Crystals of space group C2/m, minimum direct gap and effective electron mass

Listed below are the minimum direct gap and effective electron mass of 11 crystals of space group C2/m, as calculated with GLLB-SC in GPAW. For the geometry, we used structures that had already been relaxed with PBE+D3(BJ).

```
crystal	minimum direct gap (eV)	electron mass (mₑ)
MgHgS10	0.8	0.6
HfSnSe4	1.3	0.6
PtSnS4	1.7	0.4
MgZnS10	2.1	2.2
InCuBr4	2.1	0.4
AlAuCl4	3.3	0.6
CdHgCl4	4.4	0.5
ZnCd2Cl6	6.2	0.4
MgCdCl4	6.6	0.6
MgZnCl4	7.1	0.6
Mg2ZnCl6	7.3	0.7
```

In this table, the minimum direct gap and the effective electron mass show no clear relation. The minimum direct gap is largest for Mg2ZnCl6 (7.3 eV) and smallest for MgHgS10 (0.8 eV).